Values of density of states near the Fermi level and mean nearest-neighbour distance are given for 7 crystals of three elements. They were obtained from optB88-vdW calculations run in VASP 6.6.1. Unlike the other columns, the mean atomic mass requires no calculation beyond the formula.

| crystal | mean atomic mass (u) | DOS within 0.2 eV of the Fermi level (states/eV per atom) | mean nearest-neighbour distance (Å) |
|---|---|---|---|
| SrZnO2 (P4/mmm) | 46.2 | 0.1 | 2.188 |
| SiGe2C (P-4m2) | 46.3 | 0.1 | 2.181 |
| NiPd2Si6 (Immm) | 48.9 | 0.3 | 2.410 |
| SnSO (P4/nmm) | 55.6 | 0.5 | 2.416 |
| MnFeNi (P3m1) | 56.5 | 1.4 | 2.391 |
| Zr2AlSb3 (P-4m2) | 95.8 | 0.4 | 2.929 |
| Mn3AlPt4 (Im-3m) | 121.5 | 0.6 | 2.693 |

A higher density of states near the Fermi level mostly goes with a higher mean atomic mass in these crystals. The trend does not hold for SnSO relative to Zr2AlSb3: density of states near the Fermi level 0.5 states/eV per atom against 0.4 states/eV per atom, mean atomic mass 55.6 u against 95.8 u. The crystal with the higher density of states near the Fermi level thus has the lower mean atomic mass.